This table holds maximum shift of a host atom and gap between filled and empty levels for 18 point defects in crystals that contain zinc, all calculated in VASP 6.6.1 at the PBEsol level.

```
crystal      crystal structure                                              defect  max. shift of a host atom (Å)  gap between filled and empty levels (eV)
Zn3Cd3Te4S2               P3m1   Te-on-S antisite (next to 4 Cd), cell of 36 atoms                           0.31                                      0.04
ZnS                     P6_3mc          Zn vacancy (site 3 of 3), cell of 35 atoms                           0.10                                      0.00
ZnCdSiO4            I2_12_12_1                   Si interstitial, cell of 29 atoms                           1.32                                      0.82
Zn3Hg2SeS4                 R3m   Zn-on-Hg antisite (next to 4 S), cell of 30 atoms                           0.20                                      0.53
Zn2HgTe2Se                P3m1  Hg-on-Te antisite (next to 4 Zn), cell of 24 atoms                           0.15                                      0.19
NaZnAs                  P4/nmm                    O interstitial, cell of 25 atoms                           0.56                                      0.45
Mg2Zn3O5                    Cm          Zn vacancy (site 2 of 3), cell of 29 atoms                           0.23                                      0.00
Mg3ZnS4                  Pm-3m                   Zn interstitial, cell of 33 atoms                           1.08                                      0.02
ZnCd6S7                     Cm           S vacancy (site 6 of 7), cell of 27 atoms                           0.64                                      1.71
ZnHgS2                     R3m                 Hg-on-Zn antisite, cell of 28 atoms                           0.19                                      0.27
MgZn4O5                   R-3m                        Mg vacancy, cell of 39 atoms                           0.15                                      0.00
Zn3CdO4                   P3m1                   Zn interstitial, cell of 33 atoms                           1.25                                      0.00
MgZn5O6                   P3m1   Mg-on-Zn antisite (site 1 of 5), cell of 36 atoms                           0.04                                      1.02
InGaZnO4                   R3m                        Ga vacancy, cell of 27 atoms                           0.44                                      0.00
Zn6Te5Se                  P3m1          Te vacancy (site 1 of 5), cell of 35 atoms                           0.83                                      0.63
Cu2ZnSnS4                I-42m                    S interstitial, cell of 33 atoms                           0.80                                      0.11
ZnAlGaO4                   R3m                 Ga-on-Zn antisite, cell of 28 atoms                           0.10                                      0.00
ZnCdHgTe3                 P3m1                 Hg-on-Zn antisite, cell of 24 atoms                           0.15                                      0.00
```

No clear link between maximum shift of a host atom and gap between filled and empty levels appears in these data.